Each row is one of 13 crystals of three elements, with its calculated transverse speed of sound, minimum direct gap and formation energy. The method was PBE, and the program was VASP.

| crystal | transverse speed of sound (km/s) | minimum direct gap (eV) | formation energy (eV/atom) |
|---|---|---|---|
| RbLiS (P6_3/mmc) | 2.581 | 2.39 | -1.15 |
| LiInSe2 (I-42d) | 1.796 | 1.57 | -0.88 |
| Mg2ZrO4 (spinel) | 3.895 | 4.73 | -2.99 |
| CsRbH2 (R-3m) | 1.585 | 2.54 | -0.16 |
| Cu3Ag3N2 (P-4m2) | 1.890 | 0.61 | 0.53 |
| Zn2TeSe (P3m1) | 2.109 | 0.44 | -0.55 |
| Zr3GeO8 (C2/m) | 4.217 | 2.15 | -2.91 |
| Al2CdSe4 (spinel) | 2.309 | 1.29 | -0.77 |
| In4AsP3 (P-43m) | 2.486 | 0.17 | -0.23 |
| InCu7O4 (C2/m) | 1.166 | 0.68 | -0.43 |
| MgGa2O4 (Imma) | 4.173 | 2.43 | -2.14 |
| MgSiAs2 (Pna2_1) | 2.824 | 1.49 | -0.31 |
| CsRbAu2 (Heusler) | 0.978 | 1.82 | -0.30 |

Formation energy and transverse speed of sound run in opposite directions, as a rule. A higher formation energy mostly comes with a lower transverse speed of sound. One exception is In4AsP3. Its formation energy is higher than that of LiInSe2, -0.23 eV/atom against -0.88 eV/atom. Yet its transverse speed of sound is higher, 2.486 km/s against 1.796 km/s. Split the table. The 3 crystals that contain magnesium average 3.631 km/s in transverse speed of sound, the remaining ones 2.112 km/s.